### How crystals of space group Amm2 that contain antimony compare in volume per atom and formation energy

Using GPAW 26.7.0 and PBEsol, we calculated the volume per atom and formation energy for 12 crystals of space group Amm2 that contain antimony, and the table shows the results.

```json
[
  {"crystal": "Ga3InSb4", "volume per atom (Å³)": 29.975, "formation energy (eV/atom)": -0.11},
  {"crystal": "Ca2InSb", "volume per atom (Å³)": 29.158, "formation energy (eV/atom)": -0.71},
  {"crystal": "AlGa3Sb4", "volume per atom (Å³)": 28.683, "formation energy (eV/atom)": -0.13},
  {"crystal": "Ga3InSb3As", "volume per atom (Å³)": 28.578, "formation energy (eV/atom)": -0.11},
  {"crystal": "Ca2AlSb", "volume per atom (Å³)": 27.721, "formation energy (eV/atom)": -0.61},
  {"crystal": "Ca2GaSb", "volume per atom (Å³)": 27.027, "formation energy (eV/atom)": -0.73},
  {"crystal": "Au4SiPbSb4", "volume per atom (Å³)": 24.953, "formation energy (eV/atom)": 0.17},
  {"crystal": "Al2In2SbP3", "volume per atom (Å³)": 24.757, "formation energy (eV/atom)": -0.26},
  {"crystal": "Ga4SbAs3", "volume per atom (Å³)": 24.411, "formation energy (eV/atom)": -0.24},
  {"crystal": "Au4SiSnSb4", "volume per atom (Å³)": 23.421, "formation energy (eV/atom)": 0.12},
  {"crystal": "Al4SbAsP2", "volume per atom (Å³)": 23.097, "formation energy (eV/atom)": -0.38},
  {"crystal": "NbSn2SbO6", "volume per atom (Å³)": 16.350, "formation energy (eV/atom)": -1.69}
]
```

No crystal in the table exceeds the formation energy of Au4SiPbSb4, at 0.17 eV/atom, and none falls below that of NbSn2SbO6, at −1.69 eV/atom. Knowing the volume per atom of a crystal here tells you little about its formation energy. Moving one element down its group gives Ca2AlSb −0.61 eV/atom, Ca2GaSb −0.73 eV/atom, Ca2InSb −0.71 eV/atom. The formation energy neither rises nor falls all the way.